Table of band gap and effective hole mass for crystals of space group Pm

Calculations with LDA in GPAW give the band gap and effective hole mass of the 11 crystals of space group Pm listed below. All calculations start from structures that had been relaxed with rev-vdW-DF2. The mean atomic mass in the table follows from the formula alone and needs no calculation. Band gaps calculated with LDA are usually smaller than measured ones.

```
crystal,band gap (eV),hole mass (mₑ),mean atomic mass (u)
Pb4TeSe2S,0.321,0.23,143.30
Sn2Pb2Te3Se,0.344,0.20,139.20
W4Te3Se5,0.806,1.19,126.08
W2Mo2Te7S,0.633,2.48,123.74
Sn2Pb2Se3S,0.607,0.36,115.10
WMo3Te5S3,0.694,2.13,100.49
GeSnPb2S4,0.666,0.61,91.75
Ge8Te3Se4S,0.419,0.34,81.99
Ge5Sn3Se5S3,0.588,0.36,75.64
Ge3SnS4,0.867,0.43,58.10
WSiAs2O8,1.867,1.71,40.81
```

Of all entries, WSiAs2O8 shows the largest band gap and Pb4TeSe2S the smallest band gap. There is a tendency for the band gap to be larger in crystals whose effective hole mass is larger. W2Mo2Te7S and Ge3SnS4 go against the tendency. With 2.48 mₑ against 0.43 mₑ, the effective hole mass of W2Mo2Te7S is larger, while its band gap, 0.633 eV, is smaller than that of Ge3SnS4, 0.867 eV. Averaged over the 4 crystals that contain tungsten, the band gap is 1.000 eV. For the remaining crystals it is 0.545 eV.